**Calculated change in volume per atom and distance to the site's neighbours of scandium-doped crystals that contain oxygen**

Here are 9 scandium-doped crystals that contain oxygen, each with its change in volume per atom and distance to the site's neighbours as calculated using PET-OMat-S in UPET 0.3.1.

```
crystal    crystal structure                      defect  change in volume (%)  mean distance to neighbours (Å)
CrO2                P4_2/mnm  Sc-doped, cell of 24 atoms                 2.807                            2.066
Al2GaInO6                 R3  Sc-doped, cell of 40 atoms                 1.271                            2.106
ZrHf2TiO8                I-4  Sc-doped, cell of 24 atoms                 0.451                            2.065
ZrHf3O8                 Amm2  Sc-doped, cell of 24 atoms                 0.411                            2.107
ZrO2                P4_2/nmc  Sc-doped, cell of 24 atoms                -0.071                            2.101
LiLa2FeO6                R-3  Sc-doped, cell of 40 atoms                -0.090                            2.495
Ba2ZrO4               I4/mmm  Sc-doped, cell of 35 atoms                -0.385                            2.142
Ti3PbO8                 Cmmm  Sc-doped, cell of 48 atoms                -0.803                            2.117
Sr3V2O8                 R-3m  Sc-doped, cell of 52 atoms                -1.478                            2.223
```

For change in volume per atom, Sc-doped CrO2 sits at the upper end of the table with 2.807 % and Sc-doped Sr3V2O8 at the lower end with -1.478 %. A larger change in volume per atom tends to go with a smaller distance to the site's neighbours in this table. The trend is not without exceptions. The change in volume per atom of Sc-doped LiLa2FeO6 is larger than that of Sc-doped Ti3PbO8, -0.090 % compared with -0.803 %, but the distance to the site's neighbours of Sc-doped LiLa2FeO6 is larger: 2.495 Å against 2.117 Å.